# Crystals of space group P3m1: volumes per atom

Listed below are 16 crystals of space group P3m1 together with their volumes per atom, as calculated in Quantum ESPRESSO at the PBEsol level. Unlike the other columns, the mean atomic mass is fixed by the formula and was not computed.

| crystal | volume per atom (Å³) | mean atomic mass (u) |
|---|---|---|
| Hg3Pb3Te4Se2 | 37.8 | 157.64 |
| HgCdSe2 | 28.6 | 117.74 |
| In2Cu2Au | 17.4 | 110.74 |
| Rh3Ru7 | 13.4 | 101.62 |
| Sn5C | 28.0 | 100.93 |
| In2NiAgPd | 17.6 | 100.52 |
| CoNiRu2 | 12.1 | 79.94 |
| HfNbAlC | 15.2 | 77.60 |
| LaAlInN3 | 12.8 | 53.79 |
| HfTi2CN2 | 10.3 | 52.37 |
| Si5Ge3 | 20.9 | 44.79 |
| Ga3PN2 | 14.0 | 44.69 |
| Zn4SO3 | 13.4 | 42.70 |
| Al2GaInN4 | 11.9 | 36.82 |
| YAl4BN6 | 10.8 | 24.31 |
| VSi3C4 | 10.6 | 22.91 |

For the volume per atom, the extremes are Hg3Pb3Te4Se2 (37.8 Å³) and HfTi2CN2 (10.3 Å³), the former being the largest and the latter the smallest. As a general trend, a crystal with a larger volume per atom tends to have a higher mean atomic mass too.

The trend does not hold for Si5Ge3 and Rh3Ru7. Although the volume per atom of Si5Ge3 is larger (20.9 Å³ against 13.4 Å³), its mean atomic mass of 44.79 u is lower than the 101.62 u of Rh3Ru7. Ga3PN2 also departs from the pattern when set against CoNiRu2: its volume per atom is larger (14.0 Å³ against 12.1 Å³), yet its mean atomic mass is lower (44.69 u against 79.94 u). The mean volume per atom is 12.0 Å³ among the 5 crystals that contain nitrogen and 19.5 Å³ among those that do not. A word of caution: calculations like these cannot establish that every crystal listed can be made, and some exist only on paper.